Formation energy and maximum atomic spin moment of crystals of four elements: calculated values

The table lists the formation energy and maximum atomic spin moment of 10 crystals of four elements, which I calculated with PBE+U in VASP. Calculations of this kind leave open whether all of these crystals can be made. Some have only been proposed on paper.

```
crystal     structure  formation energy (eV/atom)  max. spin moment of an atom (μB)
Sr4NbCoO8        Cmmm                       −2.91                              0.00
Ta2MnCdO7        Ima2                       −2.77                              4.66
Sr3CrFeO6        R-3c                       −2.62                              4.23
CaFe2SiO6          Cc                       −2.53                              4.28
CsTl2FeF6       Fm-3m                       −2.45                              4.42
Cs2NaVO4       P2_1/m                       −2.31                              0.00
SrCrGe3O9          Cc                       −2.28                              2.11
V4Fe3AgO12        R-3                       −1.96                              3.70
Li3Mn2AgO6       C2/m                       −1.85                              3.34
CrCoCuO4         Cmcm                       −1.38                              2.66
```

With a formation energy of −2.31 eV/atom for Cs2NaVO4 and −2.28 eV/atom for SrCrGe3O9, the two are close, yet the maximum atomic spin moment differs clearly: 0.00 μB against 2.11 μB. Knowing the formation energy of a crystal here says little about its maximum atomic spin moment. Averaged over the 4 crystals that contain iron, the maximum atomic spin moment is 4.16 μB, against 2.13 μB for the rest.